# Selected crystals that contain phosphorus and their calculated longitudinal speed of sound, elastic constant C12, minimum direct gap and elastic constant C11

The table below lists the longitudinal speed of sound, elastic constant C12, minimum direct gap and elastic constant C11 of 6 crystals that contain phosphorus. All values were calculated with AM05 in Quantum ESPRESSO.

| crystal | structure | longitudinal speed of sound (km/s) | C12 (GPa) | minimum direct gap (eV) | C11 (GPa) |
|---|---|---|---|---|---|
| InP | zinc blende | 4.77 | 50 | 0.58 | 92.7 |
| CaLiP | P-62m | 6.91 | 22 | 1.29 | 95.0 |
| AlP | zinc blende | 7.91 | 64 | 3.11 | 126.2 |
| GaP | zinc blende | 6.08 | 57 | 1.76 | 132.2 |
| BP | zinc blende | 11.33 | 79 | 3.34 | 343.5 |
| VFeP | half-Heusler | 8.00 | 164 | 0.99 | 383.9 |

The values of the longitudinal speed of sound span the interval between 4.77 km/s, found for InP, and 11.33 km/s, found for BP. The table shows a tendency for the elastic constant C12 to increase along with the longitudinal speed of sound, such that crystals with a higher longitudinal speed of sound mostly have a higher elastic constant C12.

CaLiP and InP do not follow the tendency. The longitudinal speed of sound is 6.91 km/s for CaLiP and 4.77 km/s for InP, so higher for CaLiP, while the elastic constant C12 of CaLiP (22 GPa) is lower than that of InP (50 GPa). Descending one group of the periodic table in a single element gives the series BP 11.33 km/s, AlP 7.91 km/s, GaP 6.08 km/s, InP 4.77 km/s, along which the longitudinal speed of sound decreases throughout.